Below are maximum gap near the Fermi level, distance to the site's neighbours and change in volume per atom of 9 point defects in crystals that contain sulfur. All values come from PBE calculations in GPAW 26.7.0.

```json
[
  {"crystal": "Zn4Te3S", "crystal structure": "P-43m", "defect": "12.5% Cu", "max. gap near the Fermi level (eV)": 0.791, "mean distance to neighbours (Å)": 2.53, "change in volume (%)": -1.858},
  {"crystal": "Zn2Cd2SeS3", "crystal structure": "Pm", "defect": "12.5% In", "max. gap near the Fermi level (eV)": 0.892, "mean distance to neighbours (Å)": 2.57, "change in volume (%)": 1.257},
  {"crystal": "ZnCd3Se2S2", "crystal structure": "Pm", "defect": "In-doped, cell of 32 atoms", "max. gap near the Fermi level (eV)": 0.576, "mean distance to neighbours (Å)": 2.66, "change in volume (%)": 1.146},
  {"crystal": "K2S", "crystal structure": "antifluorite", "defect": "Cl-doped, cell of 24 atoms", "max. gap near the Fermi level (eV)": 1.976, "mean distance to neighbours (Å)": 3.42, "change in volume (%)": 3.325},
  {"crystal": "CdZnS2", "crystal structure": "P3m1", "defect": "Mg-doped, cell of 36 atoms", "max. gap near the Fermi level (eV)": 1.403, "mean distance to neighbours (Å)": 2.49, "change in volume (%)": 0.726},
  {"crystal": "ZnS", "crystal structure": "wurtzite", "defect": "As-doped, cell of 36 atoms", "max. gap near the Fermi level (eV)": 1.701, "mean distance to neighbours (Å)": 2.42, "change in volume (%)": 0.870},
  {"crystal": "Al4Te2SeS", "crystal structure": "Pm", "defect": "6.25% Sn, +0.5% biaxial strain in the (100) plane", "max. gap near the Fermi level (eV)": 0.474, "mean distance to neighbours (Å)": 2.74, "change in volume (%)": 1.525},
  {"crystal": "Cd2SeS", "crystal structure": "P3m1", "defect": "5.56% Sb", "max. gap near the Fermi level (eV)": 1.022, "mean distance to neighbours (Å)": 2.79, "change in volume (%)": 1.546},
  {"crystal": "GaInS3", "crystal structure": "R32", "defect": "Al-doped, cell of 30 atoms", "max. gap near the Fermi level (eV)": 0.430, "mean distance to neighbours (Å)": 2.46, "change in volume (%)": -0.542}
]
```

A larger change in volume per atom generally goes with a larger distance to the site's neighbours in this set. An exception: the change in volume per atom of As-doped ZnS is larger than that of Zn4Te3S with 12.5% Cu (0.870 % against −1.858 %), whereas its distance to the site's neighbours is smaller (2.42 Å against 2.53 Å). The 5 crystals that contain zinc have a mean distance to the site's neighbours of 2.53 Å, the others one of 2.85 Å. The distance to the site's neighbours ranges from 2.42 Å for As-doped ZnS to 3.42 Å for Cl-doped K2S.